Computed Poisson's ratio, elastic constant C44 and elastic constant C33 across crystals of space group I-4m2 that contain silicon

What follows is a table of Poisson's ratio, elastic constant C44 and elastic constant C33 for 10 crystals of space group I-4m2 that contain silicon, computed with PET-OMat-S in UPET.

```
crystal	Poisson's ratio	C44 (GPa)	C33 (GPa)
Si6GeC7	0.16	221	366.23
Si7Ge3	0.21	66	133.56
LaMnRuSi2	0.25	86	148.65
CaCoNiSi2	0.26	78	177.45
HfPdRuSi2	0.30	74	327.18
HfNiRuSi2	0.31	79	322.41
HfPtRuSi2	0.31	68	352.84
TaSi2C3	0.33	56	335.70
HfSi2C3	0.37	17	308.13
NiPtSi	0.40	55	220.14
```

Mostly, the crystals with a higher Poisson's ratio show a lower elastic constant C44. HfNiRuSi2 goes against this: its Poisson's ratio is higher than that of Si7Ge3 (0.31 against 0.21), yet its elastic constant C44 is higher, 79 GPa against 66 GPa. NiPtSi has the highest Poisson's ratio here (0.40), and Si6GeC7 the lowest (0.16). With only one element changing down its group, HfNiRuSi2 0.31, HfPdRuSi2 0.30, HfPtRuSi2 0.31, the Poisson's ratio shows no single direction.